Minimum optical phonon frequency, band gap, maximum zone-centre phonon frequency without LO shift and mean nearest-neighbour distance for a set of crystals of space group I4/mmm that contain oxygen

Below are minimum optical phonon frequency, band gap, maximum zone-centre phonon frequency without LO shift and mean nearest-neighbour distance for 12 crystals of space group I4/mmm that contain oxygen. These are calculated values, obtained with PBEsol in Quantum ESPRESSO.

```
crystal    min. optical phonon at Γ (cm⁻¹)  band gap (eV)  max. phonon at Γ, no LO shift (cm⁻¹)  mean nearest-neighbour distance (Å)
Ti2N2O                                 201          0.552                                771.85                                1.879
Ca2SiO4                                193          4.297                                738.39                                1.935
Ca2ZrO4                               -140          3.022                                644.54                                2.081
K2SrSb2O7                               94          0.521                                727.59                                2.136
ZrPb2O4                               -107          1.824                                545.05                                2.154
Sr2ZrO4                                -50          3.173                                595.83                                2.154
Ba2PbO4                                 68          1.424                                555.81                                2.266
Y2TeO2                                  72          1.015                                515.87                                2.458
Ca4Sb2O                                 75          0.826                                344.37                                2.655
Ca4Bi2O                                 60          0.725                                313.39                                2.683
Sr4As2O                                 28          1.083                                353.86                                2.714
Sr4Sb2O                                -41          0.896                                297.87                                2.823
```

Crystals with a larger mean nearest-neighbour distance mostly have a lower maximum zone-centre phonon frequency without LO shift. K2SrSb2O7 and Ca2ZrO4 go against this tendency. K2SrSb2O7 has the larger mean nearest-neighbour distance of the two (2.136 Å against 2.081 Å). Yet its maximum zone-centre phonon frequency without LO shift is higher: 727.59 cm⁻¹ against 644.54 cm⁻¹. The mean nearest-neighbour distance ranges from 1.879 Å for Ti2N2O to 2.823 Å for Sr4Sb2O. Phonon frequencies are listed in the table. Any negative value denotes an imaginary frequency. This indicates that the structure is unstable in its present form.